Calculated densities of states near the Fermi level for crystals that contain molybdenum

Below are calculated densities of states near the Fermi level for 16 crystals that contain molybdenum. Method: r2SCAN, program: VASP. All structures come from an earlier relaxation with r2SCAN+rVV10. Mean atomic mass comes from the formula alone, not from the calculations.

| crystal | mean atomic mass (u) | DOS within 0.2 eV of the Fermi level (states/eV per atom) |
|---|---|---|
| PdMoSe4 (P2/m) | 86 | 0.61 |
| MoSnTe4 (P2/m) | 121 | 0.60 |
| ReMoTe4 (P-6m2) | 132 | 0.57 |
| PtMoSe4 (P2/m) | 101 | 0.55 |
| ZrMoTe2Se2 (Pm) | 100 | 0.54 |
| NbMoTe4 (P-6m2) | 117 | 0.52 |
| MoSnSe4 (P2/m) | 88 | 0.51 |
| PtMoS4 (C2/m) | 70 | 0.50 |
| MoS2 (R-3m) | 53 | 0.45 |
| PtMoTe4 (P-6m2) | 134 | 0.44 |
| MoS2 (P6_3mc) | 53 | 0.39 |
| MoSnS4 (P2/m) | 57 | 0.38 |
| MoSnTe4 (P-6m2) | 121 | 0.30 |
| MoPI (P6_3mc) | 85 | 0.30 |
| TiMoTe4 (P-6m2) | 109 | 0.23 |
| ZrMoTe4 (P-6m2) | 116 | 0.21 |

PdMoSe4 has the highest density of states near the Fermi level in the table at 0.61 states/eV per atom, and ZrMoTe4 the lowest at 0.21 states/eV per atom. Sorting by density of states near the Fermi level tells little about mean atomic mass. The two look unrelated in this set. The 4 crystals that contain selenium have a mean density of states near the Fermi level of 0.55 states/eV per atom, the others one of 0.41 states/eV per atom. The density of states near the Fermi level hardly differs between PdMoSe4 (0.61 states/eV per atom) and MoSnTe4 (P2/m) (0.60 states/eV per atom), yet the mean atomic mass does: 86 u against 121 u. With only one element changing down its group, the density of states near the Fermi level goes up step by step: MoSnS4 0.38 states/eV per atom, MoSnSe4 0.51 states/eV per atom, MoSnTe4 (P2/m) 0.60 states/eV per atom.